This entry collects the maximum zone-centre phonon frequency without LO shift and density of 15 crystals of space group P4/mmm. The values are results of PET-OMAD-S calculations performed with UPET 0.3.1.

```
crystal      max. phonon at Γ, no LO shift (cm⁻¹)  density (g/cm³)
LiMgPt6                                     359.9            17.23
ZrAlC2                                      678.2             5.13
CoMo                                        240.3            10.24
CsKPb2Br6                                   159.5             4.39
NbAl6W                                      366.1             5.98
CuAu                                        198.1            15.25
TiIn                                        229.4             7.32
TaNbN2                                      518.5            11.96
Li2ClF                                      502.2             2.23
CsCaIBr2                                    201.7             3.93
CaTi2SnS6                                   411.0             3.62
ZrTiGe2                                     282.5             6.41
Li2Mg3As2Te                                 381.1             3.77
HfNbC2                                      605.3            10.60
ZrMoN2                                      520.5             8.32
```

No clear relation between the maximum zone-centre phonon frequency without LO shift and the density can be discerned in this table. The values of maximum zone-centre phonon frequency without LO shift lie between 159.5 cm⁻¹, found for CsKPb2Br6, and 678.2 cm⁻¹, found for ZrAlC2. Calculations of this kind do not show whether all of these crystals can be made, and some of them exist only on paper.